Band gap and mean nearest-neighbour distance for a set of films with (001) faces

We calculated the band gap and mean nearest-neighbour distance of 13 films with (001) faces with PBE+D3. The calculations used CP2K 2026.2. The table gives the results.

| crystal | crystal structure | film | band gap (eV) | mean nearest-neighbour distance (Å) |
|---|---|---|---|---|
| KI(001) | – | 10 Å, K at the surface | 4.05 | 3.497 |
| CaSe(001) | rock salt | 11.8 Å | 2.38 | 2.942 |
| LiAg2(001) | P2/m | 13.5 Å | 0.00 | 2.797 |
| LaSi(001) | Pnma | 5.9 Å | 0.00 | 2.714 |
| CuAuSn2(001) | Pnnm | 8.6 Å | 0.00 | 2.699 |
| KF(001) | rock salt | 13.5 Å | 5.29 | 2.681 |
| Ge5Pb(001) | C2/m | 9.8 Å | 0.00 | 2.559 |
| Sr2CuO3(001) | Immm | 6.4 Å | 0.00 | 2.175 |
| MgCuO2(001) | – | 8 Å, Cu at the surface | 0.00 | 2.081 |
| MgO(001) | – | 8 Å, Mg at the surface | 3.91 | 2.081 |
| SnO2(001) | rutile | 4.8 Å | 0.30 | 2.001 |
| TeO2(001) | P4_32_12 | 5.6 Å | 0.82 | 1.960 |
| LaB12(001) | Fm-3m | 7.6 Å | 0.00 | 1.760 |

For mean nearest-neighbour distance, KI(001) stands at the top with 3.497 Å. LaB12(001) stands at the bottom with 1.760 Å. No clear trend connects the band gap with the mean nearest-neighbour distance in this set.